Given below are effective hole mass, formation energy and shear modulus of 14 crystals that contain nitrogen, as calculated with rev-vdW-DF2 using VASP.

| crystal | hole mass (mₑ) | formation energy (eV/atom) | shear modulus (GPa) |
|---|---|---|---|
| B3AsN2 (Cm) | 0.329 | -0.4984 | 83.0 |
| AlN (wurtzite) | 0.697 | -1.5972 | 122.6 |
| B3PN2 (R32) | 0.884 | -0.6685 | 40.6 |
| InBAsN (Amm2) | 0.203 | -0.0720 | 20.1 |
| B3SbN2 (P31m) | 0.798 | -0.2499 | 33.2 |
| GaB5N6 (P-62m) | 0.923 | -1.0254 | 78.0 |
| B3SbN2 (R32) | 1.564 | -0.3686 | 29.1 |
| B2SbN3 (P6_3/mcm) | 1.170 | -0.4039 | 71.8 |
| Ag2C2SN2O (Pm) | 0.815 | -0.0037 | 4.2 |
| AgCNO (P2_1/m) | 1.494 | -0.2906 | 6.0 |
| BN (R3m) | 0.925 | -1.3677 | 96.5 |
| BSbN2 (P-3m1) | 0.593 | 0.3938 | 36.0 |
| AlBAsN (R3m) | 0.310 | -0.6360 | 103.7 |
| B3AsN2 (R32) | 1.060 | -0.5365 | 35.8 |

A tendency is seen: as the formation energy rises, the shear modulus mostly falls. Compare BSbN2 (formation energy 0.3938 eV/atom, shear modulus 36.0 GPa) with AgCNO (formation energy -0.2906 eV/atom, shear modulus 6.0 GPa). BSbN2 has the higher formation energy, yet the higher shear modulus. Down one group of the periodic table, with all else fixed, the shear modulus decreases steadily: B3PN2 40.6 GPa, B3AsN2 (R32) 35.8 GPa, B3SbN2 (R32) 29.1 GPa. Of all entries, AlN has the highest shear modulus (122.6 GPa) and Ag2C2SN2O the lowest (4.2 GPa).